Results for crystals that contain tin: volume per atom, density and formation energy

The volume per atom, density and formation energy in the following table are calculated values. They were obtained with r2SCAN in the unnamed code for 11 crystals that contain tin. The column with the mean atomic mass was not calculated in the simulations but taken from the formula of each crystal.

| crystal | mean atomic mass (u) | volume per atom (Å³) | density (g/cm³) | formation energy (eV/atom) |
|---|---|---|---|---|
| La2Sn (P6_3/mmc) | 132.18 | 32.2 | 6.809 | -0.695 |
| AuSn8Sb (C222) | 126.84 | 27.6 | 7.643 | 0.129 |
| SnPI (Cm) | 92.19 | 32.1 | 4.764 | -0.077 |
| Nb2VSn (Ama2) | 88.87 | 17.5 | 8.409 | -0.151 |
| SnP (rock salt) | 74.84 | 21.4 | 5.807 | -0.004 |
| Sn2PbO4 (P4_2/mbc) | 72.66 | 17.9 | 6.727 | -1.186 |
| HfSnO4 (I4_1/a) | 60.20 | 11.3 | 8.834 | -2.748 |
| ZnSnO3 (P2/c) | 46.42 | 11.1 | 6.932 | -1.585 |
| Zr2GeSnO8 (I-42m) | 41.81 | 10.9 | 6.361 | -2.729 |
| Y2SiSnO7 (Cm) | 39.69 | 14.3 | 4.602 | -3.069 |
| MgTiGeSnO6 (R3) | 35.95 | 11.8 | 5.075 | -2.263 |

The volume per atom ranges from 10.9 Å³ for Zr2GeSnO8 to 32.2 Å³ for La2Sn. In most cases, the crystals whose volume per atom is larger are also those whose mean atomic mass is higher. Not every pair fits. Take Y2SiSnO7 (volume per atom 14.3 Å³, mean atomic mass 39.69 u) and HfSnO4 (volume per atom 11.3 Å³, mean atomic mass 60.20 u): Y2SiSnO7 has the larger volume per atom, yet its mean atomic mass is lower.